**Values of Drude plasma energy, minimum optical phonon frequency, formation energy and maximum zone-centre phonon frequency without LO shift for crystals that contain nickel**

For 9 crystals that contain nickel, the table gives the Drude plasma energy, minimum optical phonon frequency, formation energy and maximum zone-centre phonon frequency without LO shift as calculated with PBEsol in VASP 6.6.1.

<table>
<tr><th>crystal</th><th>structure</th><th>Drude plasma energy (eV)</th><th>min. optical phonon at Γ (cm⁻¹)</th><th>formation energy (eV/atom)</th><th>max. phonon at Γ, no LO shift (cm⁻¹)</th></tr>
<tr><td>NiBi</td><td>NiAs type</td><td>6.492</td><td>96.27</td><td>−0.058</td><td>218.87</td></tr>
<tr><td>NiPd</td><td>WC type</td><td>6.025</td><td>123.99</td><td>0.100</td><td>262.35</td></tr>
<tr><td>FeNi3</td><td>Cu3Au type</td><td>5.907</td><td>209.72</td><td>−0.079</td><td>286.72</td></tr>
<tr><td>NiIr2Ru</td><td>P3m1</td><td>6.661</td><td>96.23</td><td>0.069</td><td>267.32</td></tr>
<tr><td>NiRuSiGe</td><td>P4mm</td><td>4.812</td><td>114.34</td><td>−0.366</td><td>363.88</td></tr>
<tr><td>In2Ni3Sb</td><td>P6/mmm</td><td>5.149</td><td>60.62</td><td>−0.201</td><td>255.45</td></tr>
<tr><td>GaNi3</td><td>Cu3Au type</td><td>4.340</td><td>180.77</td><td>−0.322</td><td>285.47</td></tr>
<tr><td>Al3CoNiRh</td><td>P4mm</td><td>4.625</td><td>137.27</td><td>−0.782</td><td>396.83</td></tr>
<tr><td>MnInNi2</td><td>Heusler</td><td>6.082</td><td>157.33</td><td>−0.085</td><td>230.30</td></tr>
</table>

The Drude plasma energy of NiIr2Ru, 6.661 eV, is the highest in the table, and that of GaNi3, 4.340 eV, is the lowest. Crystals with a higher Drude plasma energy tend to have a higher formation energy as well. A counterexample is NiBi, whose Drude plasma energy of 6.492 eV is higher than the 6.025 eV of NiPd, while its formation energy, −0.058 eV/atom, is lower than the 0.100 eV/atom found for NiPd.